This file holds density and volume per atom for 10 crystals of space group Imm2. The values come from MACE-MPA-0+D3(BJ) calculations run in MACE. The column for mean atomic mass is taken from the formula. No calculation was needed for it. Whether a crystal can be made is not shown by these calculations. Some entries are known only in theory.

| crystal | density (g/cm³) | volume per atom (Å³) | mean atomic mass (u) |
|---|---|---|---|
| ZnBe6CdO8 | 4.2 | 8.99 | 22 |
| Li4NbBi2SbO12 | 4.7 | 14.98 | 43 |
| Zr2HfGeO8 | 6.4 | 12.08 | 47 |
| AlGaInP3 | 3.8 | 22.02 | 51 |
| WMo3S8 | 5.6 | 17.86 | 61 |
| Li2Bi2SO3 | 5.8 | 18.38 | 64 |
| In2SeS2 | 4.6 | 27.09 | 75 |
| Mg4CdTe4S | 4.0 | 31.20 | 75 |
| Cd2HgS3 | 5.6 | 25.57 | 87 |
| CdHg4Te4S | 7.3 | 33.12 | 146 |

The largest volume per atom belongs to CdHg4Te4S (33.12 Å³). The smallest volume per atom belongs to ZnBe6CdO8 (8.99 Å³). As a rule of thumb, a higher mean atomic mass comes with a larger volume per atom in this table. Some crystals do not follow it. Compare Cd2HgS3 and Mg4CdTe4S. Cd2HgS3 has the higher mean atomic mass, 87 u against 75 u. But its volume per atom is smaller, 25.57 Å³ against 31.20 Å³. For the 4 crystals that contain oxygen, the volume per atom averages 13.61 Å³. For the remaining crystals it averages 26.14 Å³.